Density and lattice parameter a of crystals of space group P6/mmm that contain germanium

We calculated the density and lattice parameter a of 9 crystals of space group P6/mmm that contain germanium. The method was r2SCAN, and the program was the unnamed code. Note one point about the mean atomic mass. It is taken from the formula, not calculated.

```
crystal   density (g/cm³)  mean atomic mass (u)  a (Å)
TiGe2               6.537                    64   4.63
Mn3Ge2Sn            7.338                    71   5.28
MgCo6Ge6            8.141                    63   5.02
VCo6Ge6             8.393                    65   4.99
TiCo6Ge6            8.486                    64   4.99
GaRu3Ge2            8.666                    86   5.35
ZrCo6Ge6            8.713                    68   5.02
HfCo6Ge6            9.636                    74   5.01
LaIr3Ge2           13.460                   143   5.69
```

The mean atomic mass and the lattice parameter a tend to rise together. A higher mean atomic mass usually comes with a larger lattice parameter a. Among the departures from this tendency is VCo6Ge6. Its mean atomic mass of 65 u exceeds the 63 u of MgCo6Ge6, whereas its lattice parameter a (4.99 Å) is smaller than the 5.02 Å found for MgCo6Ge6. Going down a group changes one element in TiCo6Ge6 4.99 Å, ZrCo6Ge6 5.02 Å, HfCo6Ge6 5.01 Å. The lattice parameter a does not simply rise or fall. LaIr3Ge2 has the largest lattice parameter a in the table, 5.69 Å. TiGe2 has the smallest, 4.63 Å.